The table covers 12 films that contain chromium. Each row gives maximum atomic spin moment and surface energy as calculated with PBEsol, using VASP.

```
crystal          crystal structure   film  max. spin moment of an atom (μB)  surface energy (J/m²)
NbCrO4(100)                  I-4m2  7.7 Å                               2.8                  0.812
CrAl2FeGe2(001)              P-4m2  5.7 Å                               2.1                  1.483
CrB2(10-11)                 P6/mmm  9.6 Å                               0.0                  1.434
CrFeTeSe(11-20)               P3m1  5.8 Å                               2.9                  0.160
CrF2(001)                   P2_1/c  9.4 Å                               3.8                  0.882
NaCrS2(11-20)                P-3m1  7.0 Å                               2.9                  0.885
CrO2(001)                 P4_2/mnm  5.8 Å                               2.6                  1.421
MnCrTe2(11-20)               P-3m1  6.1 Å                               3.6                  0.725
Nb2CrCN2(001)                 Immm  4.6 Å                               2.1                  2.317
CrAgS2(11-20)                  R3m  3.5 Å                               2.8                  0.527
CrSe(11-20)              NiAs type  7.4 Å                               3.3                  0.734
YCrO3(100)                    Pnma  8.3 Å                               2.7                  1.608
```

Of all the crystals here, Nb2CrCN2(001) comes out with the highest surface energy (2.317 J/m²), while CrFeTeSe(11-20) has the lowest (0.160 J/m²). The maximum atomic spin moment and the surface energy mostly run against each other. A larger maximum atomic spin moment usually comes with a lower surface energy. Against this tendency, CrF2(001) has a larger maximum atomic spin moment than CrAgS2(11-20) (3.8 μB against 2.8 μB) and yet a higher surface energy (0.882 J/m² against 0.527 J/m²). Another exception comes from NaCrS2(11-20) and NbCrO4(100). The maximum atomic spin moment of NaCrS2(11-20) is larger, at 2.9 μB compared with 2.8 μB for NbCrO4(100), but NaCrS2(11-20) still shows a surface energy of 0.885 J/m², which is higher than the 0.812 J/m² of NbCrO4(100).